### Point defects in crystals that contain aluminium, with calculated distance to the site's neighbours and change in volume per atom

This entry gives distance to the site's neighbours and change in volume per atom for 8 point defects in crystals that contain aluminium. The values come from GFN1-xTB calculations in tblite.

```
crystal,crystal structure,defect,mean distance to neighbours (Å),change in volume (%)
AlP,wurtzite,"Ge-doped, cell of 36 atoms",2.5190,0.75
Al2In5P7,R3m,"Hg-doped, cell of 42 atoms",2.6678,0.80
AlGa3O6,R3,"In-doped, cell of 40 atoms",2.2099,2.62
Al3Ga4As7,C2,"Ge-doped, cell of 28 atoms",2.5758,1.18
AlInP2,P3m1,25% Zn,2.5373,1.93
AlGa2As3,Imm2,"Bi-doped, +0.75% biaxial strain in the (001) plane, cell of 30 atoms",2.6403,2.65
Al6As5P,P3m1,"In-doped, cell of 36 atoms",2.6592,1.00
AlAs,wurtzite,12.5% Zn,2.5206,1.54
```

For distance to the site's neighbours, the top value is 2.6678 Å, for Hg-doped Al2In5P7. The bottom value is 2.2099 Å, for In-doped AlGa3O6. No clear trend connects change in volume per atom with distance to the site's neighbours for these crystals.